Using PBE in CP2K 2026.2, we calculated the mean nearest-neighbour distance, formation energy and density of 15 crystals of space group Cm, and the results are collected in the table below. Mean atomic masses come straight from the formulae rather than from the calculations.

| crystal | mean nearest-neighbour distance (Å) | mean atomic mass (u) | formation energy (eV/atom) | density (g/cm³) |
|---|---|---|---|---|
| TiNbO4 | 1.92 | 34 | -2.74 | 4.37 |
| Y2VGaO7 | 1.86 | 37 | -2.85 | 4.17 |
| Ti7NiSi8 | 2.47 | 39 | -0.63 | 4.35 |
| Si4GeSnC2 | 1.99 | 41 | 0.50 | 3.98 |
| Si10GePb | 2.40 | 47 | 0.12 | 3.52 |
| Al2Ga5InP8 | 2.39 | 48 | -0.47 | 3.66 |
| Si7Ge2Sn2C | 2.27 | 49 | 0.27 | 3.84 |
| SiGe2PbS5 | 2.37 | 60 | -0.29 | 4.30 |
| SiGe3Sn2 | 2.52 | 81 | 0.06 | 4.91 |
| AlGaInSb2As | 2.61 | 88 | -0.19 | 4.88 |
| VW2SiGe5 | 2.65 | 90 | 0.00 | 9.92 |
| AlGaInSb3 | 2.73 | 96 | -0.15 | 4.91 |
| Zn2Hg3Se2S3 | 2.46 | 99 | -0.42 | 6.41 |
| CdSnTeSe | 2.88 | 109 | -0.36 | 6.11 |
| MgHg3Te4 | 2.86 | 142 | -0.33 | 6.45 |

On the whole, crystals with a higher mean atomic mass also have a larger mean nearest-neighbour distance, though the rule is not strict. The trend is not without exceptions. The mean atomic mass of Si7Ge2Sn2C is higher than that of Ti7NiSi8, 49 u compared with 39 u, but the mean nearest-neighbour distance of Si7Ge2Sn2C is smaller: 2.27 Å against 2.47 Å. No crystal in the table has a mean nearest-neighbour distance above that of CdSnTeSe, which comes to 2.88 Å, and none falls below that of Y2VGaO7, at 1.86 Å.